This memo covers 13 films that contain zinc. Their electron affinity, mean nearest-neighbour distance and minimum direct gap come from PBE+D3 calculations run in SIESTA 5.4.2 and are given in the table that follows.

```
crystal,crystal structure,film,electron affinity (eV),mean nearest-neighbour distance (Å),minimum direct gap (eV)
MgZnTe2(11-20),P3m1,4.4 Å,2.70,2.67,3.06
NaZnP(100),P4/nmm,6.0 Å,3.15,2.57,0.47
Mg2Zn3Te5(010),R3m,8.7 Å,3.25,2.69,2.30
MgZnSe2(11-20),R3m,6.2 Å,3.25,2.48,2.43
ZnTe(10-10),wurtzite,11.3 Å,3.35,2.63,1.87
ZnHg2Te3(010),Imm2,6.9 Å,3.48,2.73,1.38
MgZn3CdSe5(11-20),R3m,6.1 Å,3.49,2.48,2.22
Zn3Te2S(10-10),–,"11 Å, S at the surface",3.72,2.48,1.63
ZnCdTeSe(11-20),R3m,6.4 Å,3.78,2.56,1.64
ZnSe(110),zinc blende,8.0 Å,3.78,2.45,2.07
Zn5Se3O2(110),–,"10 Å, O at the surface",4.45,2.20,0.55
ZnO(10-10),wurtzite,5.6 Å,4.50,1.91,1.53
ZnSnO3(100),C2/m,19.0 Å,5.61,1.99,0.49
```

Of the crystals listed, ZnHg2Te3(010) has the largest mean nearest-neighbour distance (2.73 Å) and ZnO(10-10) has the smallest mean nearest-neighbour distance (1.91 Å). Sorting by electron affinity and by mean nearest-neighbour distance gives broadly opposite orders, since crystals with a larger electron affinity tend to have a smaller mean nearest-neighbour distance. When ZnHg2Te3(010) and NaZnP(100) are compared, the tendency is reversed: ZnHg2Te3(010) has the larger electron affinity, 3.48 eV against 3.15 eV, yet its mean nearest-neighbour distance is larger, 2.73 Å against 2.57 Å.